For 9 crystals of two elements, we calculated the density and volume per atom with mBEEF in GPAW 26.7.0, and the results are collected in the table below. From the formula alone, the mean atomic mass is fixed, so it is not a computed result.

| crystal | density (g/cm³) | volume per atom (Å³) | mean atomic mass (u) |
|---|---|---|---|
| SiC (wurtzite) | 3.223 | 10.33 | 20.05 |
| ZrS2 (CdI2 type) | 3.411 | 25.21 | 51.78 |
| ZnS (wurtzite) | 4.057 | 19.94 | 48.72 |
| CdS (wurtzite) | 4.658 | 25.75 | 72.23 |
| HfS2 (CdI2 type) | 5.799 | 23.16 | 80.87 |
| GaN (wurtzite) | 5.927 | 11.73 | 41.87 |
| CuO (P4_2/mmc) | 5.955 | 11.09 | 39.77 |
| MoSe2 (P6_3/mmc) | 6.139 | 22.89 | 84.63 |
| MoTe2 (P6_3/mmc) | 6.777 | 28.68 | 117.05 |

The volume per atom ranges from 10.33 Å³ for SiC to 28.68 Å³ for MoTe2. There is a clear tendency for the mean atomic mass to be higher in crystals whose volume per atom is larger. For ZrS2 and MoSe2, the trend does not hold: the volume per atom is 25.21 Å³ for ZrS2 and 22.89 Å³ for MoSe2, whereas the mean atomic mass is 51.78 u and 84.63 u, respectively, so the mean atomic mass of ZrS2 is lower.